Comparing density and density of states near the Fermi level among crystals that contain hafnium

We begin with a table of 9 crystals that contain hafnium. It shows the density and density of states near the Fermi level of each crystal, calculated in VASP 6.6.1 with PW91.

```
crystal       structure  density (g/cm³)  DOS within 0.2 eV of the Fermi level (states/eV per atom)
HfW2        cubic Laves           16.359                                                       0.43
Hf3Sn             Fm-3m           12.541                                                       1.62
HfRuN2            P-6m2           11.544                                                       0.72
Hf2CdAg            P4mm           11.478                                                       0.39
HfMo2       cubic Laves           11.311                                                       0.54
ZrHfN2            P-6m2           10.361                                                       0.27
HfTiN2           P4/mmm            9.791                                                       0.42
SrHfCu2Sb4         P4mm            7.725                                                       0.38
HfSiSe4           P-4m2            6.205                                                       0.17
```

The density ranges from 6.205 g/cm³ for HfSiSe4 to 16.359 g/cm³ for HfW2. In most cases, a crystal whose density of states near the Fermi level is higher also has a density that is higher. The tendency does not hold for every pair. Compare HfRuN2 and HfW2: HfRuN2 has the higher density of states near the Fermi level (0.72 states/eV per atom against 0.43 states/eV per atom), while its density is lower (11.544 g/cm³ against 16.359 g/cm³).